Calculated distance to the site's neighbours and change in volume per atom of point defects in crystals that contain molybdenum

We start from a table of 9 point defects in crystals that contain molybdenum. For each one it gives the distance to the site's neighbours and change in volume per atom, as calculated with HISS in the unnamed code.

| crystal | crystal structure | defect | mean distance to neighbours (Å) | change in volume (%) |
|---|---|---|---|---|
| Ir3Mo | P6_3/mmc | Pt-doped, cell of 24 atoms | 2.7236 | 0.3 |
| MoSi2 | I4/mmm | W-doped, cell of 27 atoms | 2.5909 | 0.1 |
| Mo | bcc | Ag-doped, cell of 32 atoms | 2.7806 | 0.2 |
| Mo2C | P-31m | Si-doped, cell of 27 atoms | 2.4119 | 3.4 |
| Mo3Ge | Pm-3n | 16.7% W | 2.8454 | 0.4 |
| Al5Mo | R-3c | As-doped, cell of 48 atoms | 2.7870 | 0.3 |
| TaMoN | P4/nmm | V-doped, cell of 24 atoms | 2.1915 | −1.2 |
| MoP | WC type | Lu-doped, cell of 36 atoms | 2.5522 | 2.1 |
| MoP2 | Cmc2_1 | 25% Ag | 2.7192 | 6.7 |

In this table, the change in volume per atom and the distance to the site's neighbours show no clear relation. Of the crystals in the table, Mo3Ge with 16.7% W has the largest distance to the site's neighbours, 2.8454 Å, and V-doped TaMoN the smallest, 2.1915 Å.